### Worked example with crystals of four elements and their extinction coefficient at 589 nm, effective electron mass and minimum direct gap

For this exercise we took 8 crystals of four elements and calculated their extinction coefficient at 589 nm, effective electron mass and minimum direct gap with PBEsol, using VASP 6.6.1. The results are in the table.

| crystal | structure | extinction coefficient at 589 nm | electron mass (mₑ) | minimum direct gap (eV) |
|---|---|---|---|---|
| BaHfN2O8 | P-3m1 | 0.000 | 0.71 | 3.11 |
| BaHfSb2O8 | P-3m1 | 0.000 | 0.42 | 2.41 |
| CuCSN | P6_3mc | 0.000 | 0.77 | 2.30 |
| LuScC3N6 | Cm | 0.009 | 0.87 | 2.25 |
| Mg2GaAgS4 | I-42m | 0.012 | 0.21 | 2.07 |
| CuSeCN | P6_3mc | 0.080 | 0.47 | 1.82 |
| CuCNO | P6_3mc | 0.017 | 0.63 | 1.38 |
| InGaZnO4 | R3m | 0.177 | 0.19 | 1.16 |

As a rule, a higher extinction coefficient at 589 nm went along with a smaller minimum direct gap in this table. The rule was a tendency, and it had exceptions. Not all crystals followed this. Compared with CuCNO, CuSeCN had a higher extinction coefficient at 589 nm, 0.080 against 0.017, and still a larger minimum direct gap, 1.82 eV against 1.38 eV.